Calculated change in volume per atom and maximum gap near the Fermi level of point defects in crystals that contain sulfur

Below are 7 point defects in crystals that contain sulfur. Their change in volume per atom and maximum gap near the Fermi level were computed at the LDA level with the unnamed plane-wave code.

<table>
<tr><th>crystal</th><th>crystal structure</th><th>defect</th><th>change in volume (%)</th><th>max. gap near the Fermi level (eV)</th></tr>
<tr><td>Zr2SN2</td><td>P6_3/mmc</td><td>F-doped, cell of 40 atoms</td><td>-0.4</td><td>0.65</td></tr>
<tr><td>In4SeS5</td><td>C2</td><td>Ge-doped, cell of 40 atoms</td><td>-0.4</td><td>0.33</td></tr>
<tr><td>TaAu3Te2S2</td><td>Cmm2</td><td>Nb-doped, −0.8% biaxial strain in the (010) plane, cell of 32 atoms</td><td>-0.1</td><td>0.59</td></tr>
<tr><td>Li3PSeS3</td><td>Cm</td><td>Cl-doped, cell of 64 atoms</td><td>0.2</td><td>1.06</td></tr>
<tr><td>W2Se3S</td><td>P3m1</td><td>Sb-doped, cell of 24 atoms</td><td>1.0</td><td>0.61</td></tr>
<tr><td>Mg2SeS</td><td>C2/m</td><td>Br-doped, −2.4% biaxial strain in the (11-20) plane, cell of 36 atoms</td><td>1.4</td><td>1.73</td></tr>
<tr><td>InPS4</td><td>I-4</td><td>Sn-doped, cell of 30 atoms</td><td>1.6</td><td>2.10</td></tr>
</table>

The change in volume per atom and the maximum gap near the Fermi level go roughly hand in hand here. A larger change in volume per atom generally comes with a larger maximum gap near the Fermi level. An example against the trend is Nb-doped TaAu3Te2S2 compared with F-doped Zr2SN2. With -0.1 % against -0.4 %, Nb-doped TaAu3Te2S2 has the larger change in volume per atom. Its maximum gap near the Fermi level, however, is smaller: 0.59 eV against 0.65 eV.